7 point defects in crystals that contain antimony were calculated with PBEsol in the unnamed code. The table gives their density of states near the Fermi level and maximum shift of a host atom.

```
crystal,crystal structure,defect,DOS within 0.4 eV of the Fermi level (states/eV per atom),max. shift of a host atom (Å)
Ga4Sb2AsP,Cm,"As vacancy, cell of 31 atoms",0.20,2.4
GaBSb2,P3m1,"B vacancy (site 1 of 2), cell of 31 atoms",0.17,1.4
MgGeSbN,P3m1,"N interstitial, cell of 37 atoms",0.11,0.6
Ga3InSb2As2,Pmm2,"In interstitial, cell of 33 atoms",0.19,0.3
CoSbS,Pmn2_1,"S-on-Co antisite, cell of 24 atoms",0.30,0.2
Cu3SbSe4,Pmn2_1,"Sb vacancy, cell of 31 atoms",0.59,0.2
MnCoSb6,C2/m,"Co-on-Mn antisite, cell of 32 atoms",0.40,0.1
```

The density of states near the Fermi level is highest for the Sb vacancy in Cu3SbSe4 at 0.59 states/eV per atom and lowest for the N interstitial in MgGeSbN at 0.11 states/eV per atom. The maximum shift of a host atom and the density of states near the Fermi level tend to move in opposite directions across the table.

The trend breaks for the As vacancy in Ga4Sb2AsP and the N interstitial in MgGeSbN. Although the maximum shift of a host atom of the As vacancy in Ga4Sb2AsP is larger, at 2.4 Å against 0.6 Å, its density of states near the Fermi level of 0.20 states/eV per atom is higher than the 0.11 states/eV per atom of the N interstitial in MgGeSbN. The 3 crystals that contain gallium have a mean density of states near the Fermi level of 0.19 states/eV per atom, the others one of 0.35 states/eV per atom.